### Densities of states near the Fermi level across crystals that contain tantalum

Here are calculated densities of states near the Fermi level for 12 crystals that contain tantalum. The calculations were done with PBEsol in GPAW. The crystal structures were relaxed with LDA before these calculations. I took the mean atomic mass straight from the formula, not from the calculations.

| crystal | structure | DOS within 0.2 eV of the Fermi level (states/eV per atom) | mean atomic mass (u) |
|---|---|---|---|
| TiTaCo6 | P4/mmm | 1.068 | 73 |
| TaSi | P6_3/mmc | 0.811 | 105 |
| TaVCrC | P-3m1 | 0.734 | 74 |
| TaCu2BrN2 | P-6m2 | 0.726 | 69 |
| K2TaCl6 | Fm-3m | 0.692 | 52 |
| Ta3SiGe2 | P-3m1 | 0.655 | 119 |
| Zr2TaWSi4 | Pm | 0.589 | 82 |
| Ti3TaSi4 | Pmmm | 0.557 | 55 |
| TaMo7 | C2/m | 0.547 | 107 |
| TaMoN2 | P-3m1 | 0.383 | 76 |
| Ti3TaC4 | P-43m | 0.363 | 47 |
| TaNbC2 | P4/mmm | 0.329 | 74 |

The highest density of states near the Fermi level in the table belongs to TiTaCo6 (1.068 states/eV per atom), the lowest to TaNbC2 (0.329 states/eV per atom). Knowing the mean atomic mass of a crystal here tells you little about its density of states near the Fermi level. TiTaCo6 and TaVCrC are close in mean atomic mass, at 73 u and 74 u, yet their densities of states near the Fermi level are 1.068 states/eV per atom and 0.734 states/eV per atom. For the crystals that contain carbon, 3 in all, the density of states near the Fermi level averages 0.475 states/eV per atom. For the remaining ones it averages 0.670 states/eV per atom.